Change in volume per atom and distance to the site's neighbours results for point defects in crystals that contain gallium

Calculations with PBEsol in VASP were carried out for 10 point defects in crystals that contain gallium. The table lists the resulting change in volume per atom and distance to the site's neighbours.

| crystal | crystal structure | defect | change in volume (%) | mean distance to neighbours (Å) |
|---|---|---|---|---|
| Ga3InN4 | P3m1 | Pb-doped, cell of 32 atoms | 3.5 | 2.207 |
| Ga2In3AsP4 | R3m | 25% Si | 1.5 | 2.499 |
| GaInCu2Se4 | I-4 | Hg-doped, cell of 32 atoms | 1.2 | 2.629 |
| Li2AlGaO4 | C2/m | Si-doped, cell of 32 atoms | 1.1 | 1.825 |
| Al2Ga3As2P3 | Cm | Ge-doped, cell of 30 atoms | 0.3 | 2.429 |
| GaIn2As3 | I-4m2 | S-doped, cell of 30 atoms | 0.3 | 2.574 |
| GaAlAs2 | P3m1 | Zn-doped, cell of 36 atoms | −0.2 | 2.440 |
| ScGaBi2O6 | R3 | Pb-doped, cell of 40 atoms | −0.3 | 2.422 |
| ZnGa4CdO8 | F-43m | Ni-doped, cell of 28 atoms | −0.8 | 1.974 |
| GaIn2Sb2As | Imm2 | 25% Cd | −1.5 | 2.737 |

The largest change in volume per atom in the table belonged to Pb-doped Ga3InN4, at 3.5 %, and the smallest to GaIn2Sb2As with 25% Cd, at −1.5 %. The data showed no consistent trend between the distance to the site's neighbours and the change in volume per atom.